# Crystals that contain scandium and their minimum direct gap, mean nearest-neighbour distance and formation energy

The table lists the minimum direct gap, mean nearest-neighbour distance and formation energy of 6 crystals that contain scandium. All values were calculated with PBEsol in GPAW.

| crystal | minimum direct gap (eV) | mean nearest-neighbour distance (Å) | formation energy (eV/atom) |
|---|---|---|---|
| RbScS2 (R-3m) | 2.437 | 2.7545 | -1.7905 |
| ScAlAs2 (P-4m2) | 1.210 | 2.5139 | -0.5581 |
| Sc2BeP2S (P-6m2) | 0.927 | 2.2999 | -0.9290 |
| KSc2AgO4 (C2/m) | 2.757 | 2.1366 | -2.5052 |
| Sc2AlN3 (C2/c) | 1.487 | 2.1262 | -1.7325 |
| Sc2SnPbO6 (R-3) | 3.340 | 2.0896 | -2.4379 |

The highest formation energy belongs to ScAlAs2, at -0.5581 eV/atom. The lowest formation energy belongs to KSc2AgO4, at -2.5052 eV/atom. In most cases a higher formation energy goes with a smaller minimum direct gap. This is a tendency, not a law. Not every pair fits. For ScAlAs2 the formation energy is -0.5581 eV/atom and the minimum direct gap is 1.210 eV. For Sc2BeP2S they are -0.9290 eV/atom and 0.927 eV. The minimum direct gap of ScAlAs2 is larger, although its formation energy is higher. These calculations do not show whether all of these crystals can be made. Some exist only on paper.